# Calculated c-axis Drude plasma energy and mean nearest-neighbour distance for crystals of space group P-3m1

Here we give calculated c-axis Drude plasma energy and mean nearest-neighbour distance for 6 crystals of space group P-3m1. All values come from PBEsol runs in GPAW.

| crystal | c-axis Drude plasma energy (eV) | mean nearest-neighbour distance (Å) |
|---|---|---|
| InAg3 | 8.18 | 2.88 |
| Nb2W | 8.02 | 2.79 |
| TiTa2C3 | 6.77 | 2.19 |
| Al2Co | 6.39 | 2.43 |
| LaSi2Ge2 | 4.97 | 2.58 |
| TiAl2 | 4.62 | 2.82 |

In this set, the mean nearest-neighbour distance is largest for InAg3 (2.88 Å) and smallest for TiTa2C3 (2.19 Å). Within this set, c-axis Drude plasma energy and mean nearest-neighbour distance appear unrelated.